Defect formation energy, gap between filled and empty levels and maximum shift of a host atom in point defects in crystals that contain silicon, computed values

Here you find calculated defect formation energy, gap between filled and empty levels and maximum shift of a host atom for 8 point defects in crystals that contain silicon. The method is PBE, and the program is VASP.

| crystal | crystal structure | defect | defect formation energy (eV) | gap between filled and empty levels (eV) | max. shift of a host atom (Å) |
|---|---|---|---|---|---|
| Mg4SiSnO8 | F-43m | Mg vacancy, cell of 27 atoms | 8.345 | 0.000 | 0.18 |
| ZrSiC2 | P3m1 | C vacancy (next to 1 Si and 3 Zr), cell of 31 atoms | 1.127 | 0.000 | 0.14 |
| Si3GeO8 | C2 | Li interstitial, cell of 25 atoms | -0.176 | 0.265 | 0.31 |
| GeSiC2 | R3m | Ge-on-C antisite (next to 1 Ge and 3 Si), cell of 28 atoms | 3.086 | 1.266 | 0.27 |
| Si3Ge2SnN8 | Pm | Sn-on-Si antisite (site 3 of 3), cell of 28 atoms | 3.133 | 2.157 | 0.27 |
| Zr2SiGeO8 | Cmm2 | O vacancy (site 3 of 4), cell of 23 atoms | 4.328 | 2.524 | 0.75 |
| Mg2SiGeO6 | R3 | O vacancy (site 2 of 2), cell of 39 atoms | 4.809 | 3.240 | 0.42 |
| SiO2 | P3_121 | O vacancy, cell of 26 atoms | 1.106 | 5.471 | 0.67 |

As a rule, a larger maximum shift of a host atom comes with a larger gap between filled and empty levels. There may be exceptions. Compare the Li interstitial in Si3GeO8 (maximum shift of a host atom 0.31 Å, gap between filled and empty levels 0.265 eV) with the Sn-on-Si antisite in Si3Ge2SnN8 (maximum shift of a host atom 0.27 Å, gap between filled and empty levels 2.157 eV). The Li interstitial in Si3GeO8 has the larger maximum shift of a host atom, yet the smaller gap between filled and empty levels. Each defect is neutral. Its energy counts atoms that are exchanged with the pure elements.